**Band gap and formation energy of crystals that contain oxygen**

Calculations with PBEsol in Quantum ESPRESSO 7.5 give the band gap and formation energy of the 8 crystals that contain oxygen listed in the table below. One column stands apart: the mean atomic mass is fixed by the formula and is not a result of the calculations.

```
crystal              structure  band gap (eV)  formation energy (eV/atom)  mean atomic mass (u)
TiGeO3        cubic perovskite            2.0                       -2.08                  33.7
GeFe2O4                 spinel            0.0                       -1.32                  35.5
SrCdAs2O7                  P-1            2.5                       -1.67                  42.0
ZnGa2In2CuO8                Pm            0.0                       -1.55                  44.7
LaCuO3        cubic perovskite            0.0                       -2.08                  50.1
HfGeO4                    Fmmm            4.0                       -2.43                  52.5
SrCaTa2O6                 Amm2            0.0                       -2.89                  58.6
Ta2O5                     C2/m            2.2                       -2.89                  63.1
```

The mean atomic mass tends to run against the formation energy. Crystals whose formation energy is higher mostly show a lower mean atomic mass, though not in every case. ZnGa2In2CuO8 is an exception: its formation energy is higher than that of TiGeO3 (-1.55 eV/atom against -2.08 eV/atom), yet its mean atomic mass is higher, 44.7 u against 33.7 u.